# Hydrogen interstitials: maximum shift of a host atom and defect formation energy

Listed below are 9 hydrogen interstitials. For each, the maximum shift of a host atom and defect formation energy were calculated with SevenNet-0, using SevenNet 0.13.0.

| crystal | crystal structure | defect | max. shift of a host atom (Å) | defect formation energy (eV) |
|---|---|---|---|---|
| Li7Mg | P-6m2 | H interstitial, cell of 49 atoms | 0.10 | -0.579 |
| Hf2V2SiGe | P4mm | H interstitial, cell of 25 atoms | 0.05 | -0.042 |
| Be4TeO7 | F-43m | H interstitial, cell of 49 atoms | 0.22 | -0.632 |
| MgZn5O6 | Cm | H interstitial, cell of 25 atoms | 0.65 | 1.353 |
| KNa4Cl5 | Immm | H interstitial, cell of 31 atoms | 0.16 | 2.236 |
| MgO | zinc blende | H interstitial, cell of 33 atoms | 0.20 | 0.897 |
| Co | I4/mmm | H interstitial, +2.4% biaxial strain in the (001) plane, cell of 28 atoms | 0.06 | -0.276 |
| Ni2B | I4/mcm | H interstitial, cell of 25 atoms | 0.05 | 0.996 |
| Cu | fcc | H interstitial, cell of 28 atoms | 0.06 | 0.424 |

The highest defect formation energy in the table belongs to the H interstitial in KNa4Cl5, at 2.236 eV. The lowest belongs to the H interstitial in Be4TeO7, at -0.632 eV. No clear link between the maximum shift of a host atom and the defect formation energy appears in these data. Defect energies are given for neutral defects. The reference for exchanged atoms is the pure elements.